Below are 10 sheets that contain tin, each with its mean nearest-neighbour distance, effective hole mass, minimum direct gap and energy above the bulk as calculated with r2SCAN+rVV10 in VASP.

```
crystal,form,mean nearest-neighbour distance (Å),hole mass (mₑ),minimum direct gap (eV),energy above the bulk (J/m²)
SnSe,3 layers,2.73,0.21,1.4,0.499
SnSb2Te2Se2,single layer,2.90,0.30,0.6,0.311
PtSnSe4,3 layers,2.55,0.37,1.0,0.299
SnSe2,4 layers,2.71,0.39,1.2,0.284
Ge5Sn3Se4S4,2 layers,2.50,0.44,0.9,0.522
Sn2SeS3,3 layers,2.59,0.47,1.3,0.279
SnPS3,single layer,2.20,0.47,2.2,0.232
GeSn2Se3S3,single layer,2.54,0.53,0.9,0.275
NbSn2BiO6,2 layers,2.06,0.66,2.5,0.267
HfSnO3,single layer,2.09,1.65,4.3,0.239
```

The highest energy above the bulk belongs to Ge5Sn3Se4S4 (0.522 J/m²), the lowest to SnPS3 (0.232 J/m²). Ranking the crystals by effective hole mass and by energy above the bulk gives broadly opposite orders, with a larger effective hole mass usually meaning a lower energy above the bulk.

The tendency does not hold between Ge5Sn3Se4S4 and SnSb2Te2Se2: the effective hole mass is 0.44 mₑ for Ge5Sn3Se4S4 and 0.30 mₑ for SnSb2Te2Se2, but the energy above the bulk is 0.522 J/m² for Ge5Sn3Se4S4 and 0.311 J/m² for SnSb2Te2Se2, so Ge5Sn3Se4S4 has the higher energy above the bulk. Averaged over the 7 crystals that contain selenium, the energy above the bulk is 0.353 J/m², compared with 0.246 J/m² for the rest.